# Calculated net spin moment per atom, degree of spin polarisation near the Fermi level and Fermi velocity of crystals of three elements

This table lists 9 crystals of three elements together with their net spin moment per atom, degree of spin polarisation near the Fermi level and Fermi velocity, each computed with PBE as implemented in GPAW.

| crystal | net moment per atom (μB) | degree of spin polarisation (%) | mean Fermi velocity (×10⁵ m/s) |
|---|---|---|---|
| MnBC (P-6m2) | 1.2 | 40.98 | 4.719 |
| MnNi2Sb (Heusler) | 1.0 | 9.78 | 4.386 |
| RbMnTe2 (I-4m2) | 1.0 | 100.00 | 3.709 |
| TaCoMo (P3m1) | 0.7 | 3.55 | 3.242 |
| NbMnSb2 (P-3m1) | 0.9 | 30.06 | 2.884 |
| CoNi2Pd (I4/mmm) | 0.9 | 75.76 | 2.543 |
| CoNiPd (P-6m2) | 1.0 | 77.75 | 2.191 |
| AlCo2Ni (P-6m2) | 0.9 | 62.98 | 1.987 |
| LiCeBi (half-Heusler) | 0.5 | 85.38 | 0.864 |

A higher Fermi velocity is, for the most part, accompanied by a larger net spin moment per atom. One exception is TaCoMo relative to CoNiPd. The Fermi velocity is 3.242 ×10⁵ m/s for TaCoMo and 2.191 ×10⁵ m/s for CoNiPd, but the net spin moment per atom of TaCoMo, 0.7 μB, is smaller than the 1.0 μB of CoNiPd.